## Crystals of space group P6_3mc and their maximum zone-centre phonon frequency without LO shift and elastic constant C44

All entries are calculated values: the maximum zone-centre phonon frequency without LO shift and elastic constant C44 of 11 crystals of space group P6_3mc, computed with r2SCAN using the unnamed plane-wave code.

| crystal | max. phonon at Γ, no LO shift (cm⁻¹) | C44 (GPa) |
|---|---|---|
| TaSiC2 | 721.71 | 81.9 |
| NbSiC2 | 715.32 | 73.1 |
| ZnO | 562.52 | 36.2 |
| ZnS | 342.00 | 30.6 |
| La4CdS6O | 375.45 | 28.3 |
| CaCdGeP2 | 310.59 | 24.8 |
| Zn2CdO3 | 581.73 | 20.7 |
| ZnHgS2 | 332.71 | 20.3 |
| Zn2HgTe3 | 194.63 | 16.6 |
| CdS | 295.99 | 14.7 |
| NaHgP | 219.38 | 4.8 |

Among these crystals, TaSiC2 has the highest elastic constant C44 (81.9 GPa) and NaHgP the lowest elastic constant C44 (4.8 GPa). Maximum zone-centre phonon frequency without LO shift and elastic constant C44 are positively correlated in this set: crystals whose maximum zone-centre phonon frequency without LO shift is higher mostly have a higher elastic constant C44. One exception concerns Zn2CdO3 and ZnS. The maximum zone-centre phonon frequency without LO shift is higher for Zn2CdO3 (581.73 cm⁻¹) than for ZnS (342.00 cm⁻¹), whereas the elastic constant C44 is lower for Zn2CdO3 (20.7 GPa) than for ZnS (30.6 GPa). Averaged over the 3 crystals that contain mercury, the elastic constant C44 is 13.9 GPa. For the remaining crystals the mean is 38.8 GPa.